## Table of minimum direct gap and mean nearest-neighbour distance: single layers

This table covers 19 single layers. Their minimum direct gap and mean nearest-neighbour distance come from LDA calculations run in CP2K.

| crystal | minimum direct gap (eV) | mean nearest-neighbour distance (Å) |
|---|---|---|
| ScBCO | 0.3 | 1.805 |
| Tl2O | 0.6 | 2.501 |
| Bi | 0.8 | 2.969 |
| Sn3Se4S2 | 0.8 | 2.616 |
| TiAsI | 0.8 | 2.590 |
| FeTe2C2N2 | 0.9 | 1.514 |
| ScGaS3 | 1.0 | 2.312 |
| GaSbSe2S | 1.2 | 2.602 |
| CrMoO6 | 1.4 | 1.698 |
| Ag2IBr | 1.5 | 2.732 |
| MoAsF | 1.6 | 2.279 |
| ZrAsBr | 1.8 | 2.653 |
| TiGeO3 | 1.9 | 1.907 |
| GeC | 2.1 | 1.828 |
| GaP | 2.2 | 2.226 |
| Ga2SeS | 2.4 | 2.376 |
| B4PN3 | 3.4 | 1.501 |
| CdF2 | 3.7 | 2.235 |
| InCl3 | 3.9 | 2.511 |

Of all entries, Bi reaches the largest mean nearest-neighbour distance (2.969 Å) and B4PN3 the smallest (1.501 Å). The minimum direct gap does not follow the mean nearest-neighbour distance in any clear way here. FeTe2C2N2 and B4PN3 match closely in mean nearest-neighbour distance (1.514 Å, 1.501 Å) yet not in minimum direct gap (0.9 eV, 3.4 eV).